# Crystals of space group Aem2 that contain sulfur: formation energy and band gap

Calculations with r2SCAN in VASP 6.6.1 gave the formation energy and band gap shown here. The table contains 11 crystals of space group Aem2 that contain sulfur.

| crystal | formation energy (eV/atom) | band gap (eV) |
|---|---|---|
| Mg2AlAgS4 | -1.27 | 2.22 |
| ZnIn2S4 | -0.81 | 1.94 |
| In2CdS4 | -0.76 | 1.70 |
| TiZnCu2Se2S2 | -0.74 | 0.00 |
| Ga2HgS4 | -0.65 | 1.44 |
| ZnCd2HgSe2S2 | -0.65 | 0.84 |
| CuInS2 | -0.61 | 0.00 |
| ZnCu2GeS4 | -0.57 | 0.74 |
| InAgS2 | -0.54 | 0.00 |
| GaCuHg2S4 | -0.45 | 0.00 |
| CuAg2AsS4 | -0.11 | 0.00 |

For the 5 crystals that contain copper, the band gap averages 0.15 eV. For all others it averages 1.36 eV. As a rule, a larger band gap comes with a lower formation energy. The trend is clear but not strict. ZnCu2GeS4 and TiZnCu2Se2S2 form an exception. The band gap of ZnCu2GeS4 is 0.74 eV, against 0.00 eV for TiZnCu2Se2S2. The formation energy of ZnCu2GeS4 is -0.57 eV/atom, which is higher than the -0.74 eV/atom of TiZnCu2Se2S2.